Each of the 6 crystals of three elements in the table was calculated with revPBE in GPAW 26.7.0, and the rows give the resulting formation energy and effective hole mass.

| crystal | structure | formation energy (eV/atom) | hole mass (mₑ) |
|---|---|---|---|
| TiSiO4 | Cmmm | −2.5266 | 1.97 |
| ScInO3 | R3c | −2.3550 | 1.89 |
| AlInO3 | R-3c | −1.9851 | 1.76 |
| TiNiSi | half-Heusler | −0.7456 | 1.09 |
| Si3Ge3N8 | R-3m | −0.1584 | 0.66 |
| TlPbI3 | cubic perovskite | −0.6214 | 0.17 |

As a rule, where the formation energy is higher, the effective hole mass is smaller. Compare Si3Ge3N8 with TlPbI3: although Si3Ge3N8 has the higher formation energy, −0.1584 eV/atom as opposed to −0.6214 eV/atom, its effective hole mass (0.66 mₑ) is larger than that of TlPbI3 (0.17 mₑ).